**Survey of crystals of space group Cm: mean nearest-neighbour distance, density, band gap and formation energy**

For 8 crystals of space group Cm, the mean nearest-neighbour distance, density, band gap and formation energy were calculated with PBE, using VASP. The table collects the results.

\begin{tabular}{lrrrr}
\hline
crystal & mean nearest-neighbour distance (Å) & density (g/cm³) & band gap (eV) & formation energy (eV/atom) \\
\hline
Ta2Nb2AsP3 & 2.548 & 9.08 & 0.0 & -0.891 \\
CdHg3Te3Se & 2.802 & 6.94 & 0.0 & -0.244 \\
LuAl2GaO6 & 1.841 & 5.72 & 3.2 & -2.838 \\
ScGa5N6 & 1.975 & 5.40 & 1.9 & -0.630 \\
Al3In3Sb4AsP & 2.635 & 4.66 & 0.0 & -0.145 \\
Al2Ga3Sb3AsP & 2.516 & 4.57 & 0.2 & -0.247 \\
ZnAl3Ga4 & 2.524 & 4.49 & 0.0 & 0.056 \\
AlGa2P3 & 2.381 & 3.44 & 1.5 & -0.483 \\
\hline
\end{tabular}

Averaged over the 5 crystals that contain gallium, the band gap is 1.4 eV. For the remaining crystals it is 0.0 eV. There is a tendency for the band gap to be smaller in crystals whose mean nearest-neighbour distance is larger.